# Computed values: volume per atom and density of crystals of space group Pm-3m that contain phosphorus

Below are the volume per atom and density of 11 crystals of space group Pm-3m that contain phosphorus. We calculated them with PBE, using VASP. Unlike the other values, the mean atomic mass is simply worked out from the formula.

```
crystal  mean atomic mass (u)  volume per atom (Å³)  density (g/cm³)
B3P                        16                 18.54             1.42
CuP6                       36                 27.06             2.19
Si4P                       29                 19.50             2.44
Al4B3P                     21                 12.99             2.74
B2P3                       23                 12.79             2.97
Ba3AlP                     94                 47.59             3.28
Cr3BP                      40                 13.82             4.75
In3P4                      67                 22.96             4.84
LiNb3P                     63                 20.18             5.21
GaIn3P4                    67                 20.36             5.49
RuGe4P3                    61                 17.12             5.87
```

The largest volume per atom belongs to Ba3AlP, with 47.59 Å³. The smallest volume per atom belongs to B2P3, with 12.79 Å³. On the whole, a crystal with a higher mean atomic mass also has a larger volume per atom. This is a tendency, not a law. LiNb3P is an exception. Its mean atomic mass is higher than that of CuP6 (63 u against 36 u). Yet its volume per atom is smaller: 20.18 Å³ against 27.06 Å³. 4 crystals in the table contain boron. Their mean volume per atom is 14.54 Å³. The rest average 24.97 Å³.